### Table of band gap and bulk modulus for crystals that contain sulfur

Listed below are 14 crystals that contain sulfur with their band gap and bulk modulus, all calculated with r2SCAN+D3(BJ) using VASP 6.6.1.

| crystal | band gap (eV) | bulk modulus (GPa) |
|---|---|---|
| SrS (rock salt) | 2.87 | 54.42 |
| Sr4SeS3 (Pm-3m) | 2.80 | 52.41 |
| Sr4Se3S (Pm-3m) | 2.67 | 48.53 |
| Si4TeS7 (P1) | 2.46 | 14.95 |
| AgCSN (P2_1/m) | 2.33 | 36.55 |
| Ga3InS4 (Cm) | 1.74 | 37.73 |
| Hg2SeS (P2_1/m) | 1.41 | 23.27 |
| Ga2SeS (Cm) | 1.39 | 26.87 |
| SiTeS (Ima2) | 1.30 | 12.48 |
| W3Se5S (Cm) | 1.09 | 54.16 |
| Si2Te3S (P1) | 1.03 | 12.53 |
| ZrSiS4 (P2/m) | 0.00 | 39.69 |
| ReTeS (P6_3mc) | 0.00 | 48.98 |
| TiS2 (Pa-3) | 0.00 | 115.07 |

TiS2 has the highest bulk modulus in the set, 115.07 GPa, while SiTeS has the lowest bulk modulus, 12.48 GPa. Within this table, the bulk modulus cannot be read from the band gap. The mean bulk modulus is 19.91 GPa for the 4 crystals that contain silicon and 49.80 GPa for the others.